Calculated with PBE+D3(BJ) in VASP, the density of states near the Fermi level and defect formation energy of 9 titanium vacancies in crystals that contain selenium are collected in the table below.

```
crystal     crystal structure                                       defect  DOS within 0.4 eV of the Fermi level (states/eV per atom)  defect formation energy (eV)
TiPtTe2Se2                 Pm                 Ti vacancy, cell of 23 atoms                                                       0.39                          3.61
TiMoSe3S                 P3m1  Ti vacancy (next to 6 Se), cell of 35 atoms                                                       0.30                          4.81
TiSnSe4                 P-3m1                 Ti vacancy, cell of 23 atoms                                                       0.32                          4.99
HfTiPtSe6                P3m1                 Ti vacancy, cell of 35 atoms                                                       0.30                          5.22
TiPt2Se4S2               P3m1                 Ti vacancy, cell of 35 atoms                                                       0.29                          5.27
TiPtSe4                 P-3m1                 Ti vacancy, cell of 35 atoms                                                       0.41                          5.34
HfTiSe4                 P-3m1                 Ti vacancy, cell of 23 atoms                                                       0.40                          5.78
HfTi4Se10               P-3m1   Ti vacancy (site 2 of 2), cell of 44 atoms                                                       0.41                          5.87
HfTiSe2S2                P2/m                 Ti vacancy, cell of 23 atoms                                                       0.45                          6.57
```

By and large, density of states near the Fermi level increases along with defect formation energy across these crystals. Against the tendency, the Ti vacancy in TiPt2Se4S2 shows a higher defect formation energy than the Ti vacancy in TiPtTe2Se2 (5.27 eV vs. 3.61 eV), while its density of states near the Fermi level is lower (0.29 states/eV per atom vs. 0.39 states/eV per atom). The Ti vacancy in TiPt2Se4S2 and the Ti vacancy in TiPtSe4 have nearly the same defect formation energy (5.27 eV and 5.34 eV) but clearly different densities of states near the Fermi level (0.29 states/eV per atom and 0.41 states/eV per atom). Defect energies here are for neutral defects, with atoms exchanged with the pure elements.